Calculated values of volume per atom, formation energy and density for 11 crystals of four elements are given below. All runs used vdW-DF-cx in SIESTA.

```json
[
  {"crystal": "Ba3Sc2HfO9", "structure": "P-3m1", "volume per atom (Å³)": 14.463, "formation energy (eV/atom)": -3.4261, "density (g/cm³)": 6.31},
  {"crystal": "Li3Al2GaO6", "structure": "C2/m", "volume per atom (Å³)": 8.592, "formation energy (eV/atom)": -2.6500, "density (g/cm³)": 3.87},
  {"crystal": "Mg4SiSnO8", "structure": "F-43m", "volume per atom (Å³)": 10.732, "formation energy (eV/atom)": -2.6180, "density (g/cm³)": 4.11},
  {"crystal": "ScAlBi2O6", "structure": "P4/mmm", "volume per atom (Å³)": 11.890, "formation energy (eV/atom)": -2.3852, "density (g/cm³)": 8.18},
  {"crystal": "ScGa2InO6", "structure": "R3", "volume per atom (Å³)": 11.157, "formation energy (eV/atom)": -2.3560, "density (g/cm³)": 5.88},
  {"crystal": "Zr2Hf2CN3", "structure": "C2/m", "volume per atom (Å³)": 11.987, "formation energy (eV/atom)": -1.9454, "density (g/cm³)": 10.28},
  {"crystal": "Mn3AlAuO8", "structure": "Cm", "volume per atom (Å³)": 10.391, "formation energy (eV/atom)": -1.7967, "density (g/cm³)": 6.35},
  {"crystal": "TiPt3Si3Ge", "structure": "Pm", "volume per atom (Å³)": 15.754, "formation energy (eV/atom)": -0.5647, "density (g/cm³)": 10.41},
  {"crystal": "AlGaPN", "structure": "P3m1", "volume per atom (Å³)": 15.906, "formation energy (eV/atom)": -0.4885, "density (g/cm³)": 3.70},
  {"crystal": "Pd4SnTe5Se5", "structure": "P3m1", "volume per atom (Å³)": 23.420, "formation energy (eV/atom)": -0.2261, "density (g/cm³)": 7.46},
  {"crystal": "ZrSi3Ge2C2", "structure": "P3m1", "volume per atom (Å³)": 15.284, "formation energy (eV/atom)": 0.0514, "density (g/cm³)": 4.68}
]
```

- Of the crystals in the table, Pd4SnTe5Se5 had the largest volume per atom (23.420 Å³) and Li3Al2GaO6 the smallest volume per atom (8.592 Å³).
- The table showed a tendency for the volume per atom to be larger in crystals whose formation energy was higher.
- One case ran the other way: Mn3AlAuO8, with the higher formation energy (−1.7967 eV/atom against −3.4261 eV/atom for Ba3Sc2HfO9), had a volume per atom of 10.391 Å³, smaller than the 14.463 Å³ of Ba3Sc2HfO9.